# Net spin moment per atom, mean nearest-neighbour distance and formation energy across a set of crystals that contain copper

Below are the net spin moment per atom, mean nearest-neighbour distance and formation energy of 13 crystals that contain copper. All values come from calculations with PBE in the unnamed code.

| crystal | structure | net moment per atom (μB) | mean nearest-neighbour distance (Å) | formation energy (eV/atom) |
|---|---|---|---|---|
| Co4Cu7Si | P-43m | 0.38 | 2.35 | 0.5131 |
| CrAlCuSb | P2_1 | 0.43 | 2.57 | 0.1589 |
| Li2CuMo2O8 | P-1 | 0.08 | 1.86 | -1.8284 |
| NdCuO2 | I4_1/amd | 0.73 | 2.29 | -2.0353 |
| ZnCuSn2O6 | R3 | 0.10 | 2.06 | -1.2463 |
| Mn4FeCo4Ni4Cu3 | I4mm | 1.31 | 2.45 | 0.0448 |
| K2CuF4 | C2/m | 0.14 | 2.21 | -2.2134 |
| Al7Co4Cu3 | P3m1 | 0.23 | 2.47 | -0.0893 |
| Co2Ni3Cu2 | R3m | 0.73 | 2.49 | 0.0271 |
| Co2NiCu3Ir2 | P1 | 0.55 | 2.51 | 0.1199 |
| Cu2SnO4 | spinel | 0.29 | 2.05 | -0.7989 |
| CoCu2Se3 | P-6m2 | 0.32 | 2.36 | -0.0360 |
| Cu4SiGeSn2O12 | R3 | 0.20 | 1.93 | -1.1752 |

At 1.31 μB, the net spin moment per atom of Mn4FeCo4Ni4Cu3 is the largest in the set. That of Li2CuMo2O8, 0.08 μB, is the smallest. In general, a larger net spin moment per atom goes with a larger mean nearest-neighbour distance in this table.

An exception is NdCuO2 against Al7Co4Cu3: NdCuO2 has the larger net spin moment per atom of the two (0.73 μB against 0.23 μB), yet its mean nearest-neighbour distance of 2.29 Å is smaller than that of Al7Co4Cu3 (2.47 Å). Likewise, Mn4FeCo4Ni4Cu3 has a larger net spin moment per atom than CrAlCuSb (1.31 μB and 0.43 μB, respectively), but the mean nearest-neighbour distance of Mn4FeCo4Ni4Cu3 is smaller, at 2.45 Å against 2.57 Å. Averaged over the 3 crystals that contain nickel, the net spin moment per atom comes to 0.86 μB. For the others the mean is 0.29 μB.